## Density of states near the Fermi level and maximum shift of a host atom of point defects in crystals that contain indium

Listed here are 14 point defects in crystals that contain indium together with their density of states near the Fermi level and maximum shift of a host atom, which were obtained from r2SCAN calculations in the unnamed plane-wave code.

| crystal | crystal structure | defect | DOS within 0.4 eV of the Fermi level (states/eV per atom) | max. shift of a host atom (Å) |
|---|---|---|---|---|
| In3Ni2 | P-3m1 | B interstitial, cell of 31 atoms | 0.29 | 0.329 |
| Al3In3Sb2AsP3 | Pmm2 | Al vacancy (next to 3 P and 1 Sb), cell of 47 atoms | 0.09 | 2.195 |
| InBiSbAs | R3m | Bi-on-As antisite, cell of 28 atoms | 0.52 | 0.229 |
| KIn9Co2 | P6/mmm | In vacancy (2-fold site), cell of 23 atoms | 0.51 | 0.159 |
| La2MgIn9 | P-3m1 | Mg interstitial, cell of 37 atoms | 0.47 | 0.489 |
| YIn3 | Cu3Au type | Y-on-In antisite, cell of 32 atoms | 0.41 | 0.136 |
| LaInO | P4/nmm | In-on-La antisite, cell of 24 atoms | 0.36 | 0.585 |
| In4Te3 | R-3m | In-on-Te antisite (site 2 of 2), cell of 28 atoms | 0.37 | 0.244 |
| Ga3In5Ir4 | P-43m | H interstitial, cell of 49 atoms | 0.44 | 0.147 |
| RbIn2Au4 | I4/mcm | Au-on-In antisite, cell of 28 atoms | 0.29 | 0.070 |
| Li2In2Ag | R3m | Li-on-In antisite (next to 4 Ag, 3 In and 7 Li), cell of 35 atoms | 0.22 | 0.370 |
| Sc4InN3 | P6_3/mmc | Sc-on-In antisite, cell of 48 atoms | 0.36 | 0.096 |
| Ga4In2Sb3P3 | Pmm2 | In-on-Ga antisite (next to 4 P), cell of 24 atoms | 0.02 | 0.133 |
| Ga2InAu2 | P6_3/mmc | Au vacancy, cell of 29 atoms | 0.35 | 0.315 |

Here the density of states near the Fermi level and the maximum shift of a host atom appear to be largely unrelated. With 0.52 states/eV per atom, the Bi-on-As antisite in InBiSbAs shows the highest density of states near the Fermi level in the table, while the lowest density of states near the Fermi level, 0.02 states/eV per atom, belongs to the In-on-Ga antisite in Ga4In2Sb3P3.